Crystals of space group P-3m1, calculated Sommerfeld coefficient and quasiparticle mass enhancement

The Sommerfeld coefficient and quasiparticle mass enhancement shown here for 16 crystals of space group P-3m1 are calculated values. w2dynamics 1.1.5 on the bands of Quantum ESPRESSO 7.5 was used, with PBEsol+DMFT as the method. The crystal structures had been relaxed with r2SCAN before these calculations. The DMFT results are for the paramagnetic state at 600 K.

```
crystal     Sommerfeld coefficient γ (mJ/(K²·mol of atoms))  mass enhancement
ZrTiC2                                                  0.4               1.0
TiNbAlC                                                 0.7               1.1
Ba3Ti2TaO9                                              0.9               1.3
AlCo2Ge2                                                0.9               1.2
Ti2VC3                                                  1.0               1.1
Zr2VC3                                                  1.3               1.1
TiPdTe4                                                 1.4               1.2
CoAuSn2                                                 1.6               1.3
In3Rh2                                                  1.7               1.1
Ti3NO2                                                  1.8               1.4
Ti3PO2                                                  2.6               1.4
Ti3SbO2                                                 3.1               1.4
AlGa2Co2                                                3.1               1.4
Ti3AsO2                                                 3.2               1.4
GaNi9Ge2                                                3.6               1.6
Ga2Ni9Ge                                                4.8               1.7
```

Of all crystals in the table, ZrTiC2 has the smallest Sommerfeld coefficient (0.4 mJ/(K²·mol of atoms)) and Ga2Ni9Ge the largest (4.8 mJ/(K²·mol of atoms)). When the crystals are compared by quasiparticle mass enhancement, those with the larger values are mostly found to have a larger Sommerfeld coefficient too. An exception is found for Ba3Ti2TaO9 and In3Rh2: the quasiparticle mass enhancement of Ba3Ti2TaO9 is larger (1.3 against 1.1), yet its Sommerfeld coefficient is smaller (0.9 mJ/(K²·mol of atoms) against 1.7 mJ/(K²·mol of atoms)). The Sommerfeld coefficient does not follow a single direction down the group (Ti3NO2 1.8 mJ/(K²·mol of atoms), Ti3PO2 2.6 mJ/(K²·mol of atoms), Ti3AsO2 3.2 mJ/(K²·mol of atoms), Ti3SbO2 3.1 mJ/(K²·mol of atoms)).